Below are 9 crystals of space group I4/mmm. The maximum zone-centre phonon frequency without LO shift and density shown for them are HSE06 results from the unnamed code.

```
crystal,"max. phonon at Γ, no LO shift (cm⁻¹)",density (g/cm³)
Bi2SeO2,438,9.552
Ca2SiO4,741,3.868
Sb2SeO2,429,7.055
Zr3Sn,209,7.245
V2In,328,7.630
Tl4Bi3Sb,79,10.458
Ag3Pd,175,10.552
InNiSn,190,8.394
Ti3VC4,711,5.242
```

Now compare the maximum zone-centre phonon frequency without LO shift with the density. Crystals whose maximum zone-centre phonon frequency without LO shift is higher mostly have a lower density. This is a tendency, not a strict rule. Compare Bi2SeO2 with Zr3Sn. The maximum zone-centre phonon frequency without LO shift is 438 cm⁻¹ for Bi2SeO2 and 209 cm⁻¹ for Zr3Sn. The density is 9.552 g/cm³ for Bi2SeO2 and 7.245 g/cm³ for Zr3Sn. So here the trend breaks, since the density of Bi2SeO2 is higher. Ag3Pd has the highest density here, 10.552 g/cm³. Ca2SiO4 has the lowest, 3.868 g/cm³.